### Computed Fermi velocity and density of crystals of space group R3m

The table lists 10 crystals of space group R3m with their Fermi velocity and density. We calculated these values with PBE+D3(BJ), using VASP. Unlike the other columns, the mean atomic mass comes from the formula.

\begin{tabular}{lrrr}
\hline
crystal & mean atomic mass (u) & mean Fermi velocity (×10⁵ m/s) & density (g/cm³) \\
\hline
NiPtSe2 & 102.93 & 5.767 & 9.66 \\
AlAuSeO & 79.73 & 8.613 & 7.96 \\
Hg2BiBr & 172.52 & 3.534 & 7.73 \\
Ni2TeS & 69.26 & 5.088 & 6.94 \\
NbSbBr & 98.19 & 3.685 & 6.85 \\
VTeSe & 85.84 & 2.309 & 6.63 \\
AlAuNCl & 68.35 & 2.066 & 5.90 \\
AlAgSeO & 57.46 & 8.040 & 5.72 \\
AlCuAsI & 73.09 & 7.165 & 5.40 \\
AlCuSeO & 46.37 & 4.855 & 5.19 \\
\hline
\end{tabular}

Knowing the Fermi velocity of a crystal here does not indicate its mean atomic mass in any clear way. The Fermi velocity increases monotonically in AlCuSeO 4.855 ×10⁵ m/s, AlAgSeO 8.040 ×10⁵ m/s, AlAuSeO 8.613 ×10⁵ m/s, where one element goes down its group.